**The static permittivity and Young's modulus of crystals that contain sulfur**

Calculated static permittivity and Young's modulus are given for 11 crystals that contain sulfur. The calculations were done with PBEsol in the unnamed plane-wave code.

| crystal | structure | static relative permittivity | Young's modulus (GPa) |
|---|---|---|---|
| AlGaAg2S4 | I-4 | 9 | 59 |
| Mg4CdSe4S | Imm2 | 8 | 42 |
| ZnS | R3m | 9 | 90 |
| Ca2Mg4TeS5 | C2/m | 17 | 103 |
| Li2Ga2SeS3 | C2 | 8 | 53 |
| La2HS2F | P-6m2 | 17 | 131 |
| HfSnS4 | I-4 | 9 | 17 |
| Ca5SeS4 | C2/m | 12 | 99 |
| Mg3ZnCd2Se3S3 | P31m | 9 | 48 |
| MgZn5Se2S4 | P3m1 | 9 | 73 |
| LiTaCu2S4 | P-42m | 6 | 38 |

When the crystals are compared, a higher Young's modulus is usually matched by a higher static permittivity. Against this tendency, the static permittivity of Li2Ga2SeS3 (8) is lower than that of HfSnS4 (9), although Li2Ga2SeS3 has a higher Young's modulus (53 GPa against 17 GPa).